Below are minimum direct gaps of 11 crystals that contain silicon. None of the values is measured. They were computed in CP2K 2026.2 with LDA. Structure relaxation used a different method: PBE. The mean atomic mass column needs no calculation. The formula alone fixes it.

```
crystal     structure  minimum direct gap (eV)  mean atomic mass (u)
SiC4              R3m                     2.65                 15.23
SiC          wurtzite                     3.90                 20.05
SiC       zinc blende                     4.55                 20.05
SiGeO4             C2                     4.19                 27.45
Si2SnO6          C222                     3.11                 30.10
RbScSiO4         P6_3                     4.05                 31.79
Si11Ge           Pmm2                     0.69                 31.80
Si11Sn           Pmm2                     0.32                 35.64
Si11Sn             Cm                     0.36                 35.64
Si10GeSn           Cm                     0.45                 39.35
Si2Ge            C2/m                     0.36                 42.93
```

- At the top of the minimum direct gap range is SiC (zinc blende), with 4.55 eV. At the bottom is Si11Sn (Pmm2), with 0.32 eV.
- Sorting by minimum direct gap roughly reverses the order by mean atomic mass. The crystals with a larger minimum direct gap mostly show a lower mean atomic mass.
- Not every pair fits. For SiGeO4, the minimum direct gap is 4.19 eV, larger than the 2.65 eV of SiC4. Its mean atomic mass of 27.45 u is higher than the 15.23 u of SiC4.
- Mean minimum direct gap: 3.78 eV for the 3 crystals that contain oxygen, 1.66 eV for all others.